### The mean nearest-neighbour distance and surface energy of films that contain silicon

The table below lists the mean nearest-neighbour distance and surface energy of 9 films that contain silicon, all calculated with MACE-MPA-0 in MACE 0.3.16.

| crystal | crystal structure | film | mean nearest-neighbour distance (Å) | surface energy (J/m²) |
|---|---|---|---|---|
| HfTaSi2(11-20) | R-3m | 3.7 Å | 2.5363 | 1.6 |
| WSiGe(110) | I4mm | 7.0 Å | 2.5978 | 1.5 |
| VWSi4(100) | C2/m | 15.7 Å | 2.5310 | 1.8 |
| SnSiO4(100) | Pmn2_1 | 6.0 Å | 1.7811 | 0.6 |
| SnGeSiC(11-20) | P3m1 | 3.7 Å | 2.0107 | 0.8 |
| NiPdSi2(100) | P2_1 | 13.6 Å | 2.3810 | 1.1 |
| ZrSi(110) | Cmcm | 14.0 Å | 2.5739 | 2.2 |
| VW2Si6(001) | Immm | 9.5 Å | 2.5095 | 2.6 |
| SiO2(001) | P4_2/mnm | 5.4 Å | 1.6883 | 0.7 |

- Among these crystals, the largest mean nearest-neighbour distance belongs to WSiGe(110) (2.5978 Å) and the smallest mean nearest-neighbour distance to SiO2(001) (1.6883 Å).
- In most cases, a crystal with a higher surface energy also has a larger mean nearest-neighbour distance.
- Compared with WSiGe(110), VW2Si6(001) has the higher surface energy (2.6 J/m² against 1.5 J/m²). Even so, its mean nearest-neighbour distance is smaller: 2.5095 Å against 2.5978 Å.